### Table: Debye temperature, Poisson's ratio and density of crystals of two elements

For 8 crystals of two elements, we calculated the Debye temperature, Poisson's ratio and density with WC, using SIESTA. The results are collected in the following table.

| crystal | elastic Debye temperature (K) | Poisson's ratio | density (g/cm³) |
|---|---|---|---|
| Mg2Si (antifluorite) | 584.0 | 0.177 | 2.0 |
| NbAs (I4_1md) | 426.9 | 0.275 | 8.0 |
| Pd3Ru (Cu3Au type) | 388.1 | 0.321 | 12.2 |
| SiGe3 (P-4m2) | 385.2 | 0.225 | 4.5 |
| CuAg3 (Cu3Au type) | 265.4 | 0.359 | 10.3 |
| TaNb (CsCl type) | 254.1 | 0.385 | 12.8 |
| Ag3Sn (Cu3Au type) | 209.0 | 0.379 | 9.9 |
| RbH (rock salt) | 187.6 | 0.200 | 2.7 |

On the whole, a higher density tends to come with a higher Poisson's ratio. Pd3Ru and Ag3Sn go against this tendency. With a density of 12.2 g/cm³, Pd3Ru is above Ag3Sn (9.9 g/cm³), while the Poisson's ratio of Pd3Ru, 0.321, is lower than that of Ag3Sn, 0.379. Of all crystals here, Mg2Si comes out with the lowest density, 2.0 g/cm³. At the other end is TaNb, with 12.8 g/cm³.